Computed values of density of states near the Fermi level and net spin moment per atom for crystals that contain cobalt

The following table gives 12 crystals that contain cobalt together with their density of states near the Fermi level and net spin moment per atom, as obtained from PBE calculations run in SIESTA 5.4.2. Before these calculations, the structures had been relaxed with another method, PBEsol. The mean atomic mass, by contrast, is not a result of the calculations. It can be found from the formula.

```
crystal,DOS within 0.2 eV of the Fermi level (states/eV per atom),mean atomic mass (u),net moment per atom (μB)
Ca2MnCoO6 (P4/mmm),0.569,29.0,0.5
Li4In2CoCu (R3m),0.557,47.5,0.1
Al3CoNiRh (P4mm),0.421,50.2,0.1
Fe2Co3Ni3 (P4mm),0.763,58.1,1.5
CoNi2Pd (Pmm2),1.397,70.7,0.9
Co2Rh (P-3m1),1.040,73.6,1.2
ZrCoGe2 (Pmc2_1),0.593,73.9,0.0
Fe4Co2NiPt (Amm2),0.805,74.4,1.9
Fe2Co3Pd3 (P4mm),0.765,76.0,1.5
InCo3CuAg (P3m1),1.398,77.2,0.6
In2Co3Ni (Amm2),1.330,77.5,0.7
TiCo4W (F-43m),1.673,77.9,0.1
```

Crystals with a higher mean atomic mass tend to have a higher density of states near the Fermi level as well, although the trend is not strict. Fe2Co3Pd3 and CoNi2Pd are an example that does not fit. Although the mean atomic mass of Fe2Co3Pd3 is higher (76.0 u, versus 70.7 u for CoNi2Pd), its density of states near the Fermi level is lower (0.765 states/eV per atom, versus 1.397 states/eV per atom). Comparing Al3CoNiRh with Ca2MnCoO6 gives another counterexample. The mean atomic mass of Al3CoNiRh, at 50.2 u, is higher than the 29.0 u of Ca2MnCoO6, whereas its density of states near the Fermi level, at 0.421 states/eV per atom, is lower than the 0.569 states/eV per atom found for Ca2MnCoO6. Although the mean atomic mass is almost equal for Fe2Co3Pd3 (76.0 u) and In2Co3Ni (77.5 u), their density of states near the Fermi level differs clearly, 0.765 states/eV per atom against 1.330 states/eV per atom.